For 17 crystals that contain aluminium, the band gap and mean nearest-neighbour distance given below were calculated with LDA in ABINIT 10.8.3. The column of mean atomic mass is fixed by the composition and does not depend on the calculations.

```
crystal               band gap (eV)  mean nearest-neighbour distance (Å)  mean atomic mass (u)
ZrAl2B6 (R-3m)                  0.0                               1.9669                    23
Al2Mo (P4/mmm)                  0.0                               2.6235                    50
ScAlN2 (R-3m)                   0.6                               2.0901                    25
AlSb (zinc blende)              1.1                               2.6425                    74
TaAl3 (P4/mmm)                  0.0                               2.7544                    65
Al3Ag (P4/mmm)                  0.0                               2.7872                    47
TaAlSi2O8 (I-4m2)               4.0                               1.6657                    33
Al2GaN3 (I-4m2)                 3.2                               1.8845                    28
ZnAlInSe4 (I-4)                 1.4                               2.4240                    75
LiAlC (half-Heusler)            0.8                               2.0927                    15
AlGaB2N4 (P3m1)                 3.6                               1.6340                    22
HfAlAu2 (Heusler)               0.0                               2.8014                   150
ScAlB2N4 (P3m1)                 1.8                               1.6542                    19
Al3GaO6 (R3)                    5.2                               1.8510                    25
InAlN2 (R-3m)                   2.0                               2.1195                    42
YAl2InO6 (R32)                  2.4                               1.9221                    35
AlGa3O6 (R3)                    3.7                               1.8847                    33
```

The mean nearest-neighbour distance is 1.6657 Å for TaAlSi2O8 and 1.6542 Å for ScAlB2N4, nearly equal, whereas the band gap is clearly different at 4.0 eV and 1.8 eV respectively. Ordered by mean nearest-neighbour distance, the crystals fall roughly into the reverse order of band gap. The trend does not hold for AlSb relative to ZrAl2B6. The mean nearest-neighbour distance is larger for AlSb (2.6425 Å) than for ZrAl2B6 (1.9669 Å), while the band gap is larger for AlSb (1.1 eV) than for ZrAl2B6 (0.0 eV).

These calculations say nothing about whether each crystal can be made. Some of them exist only on paper.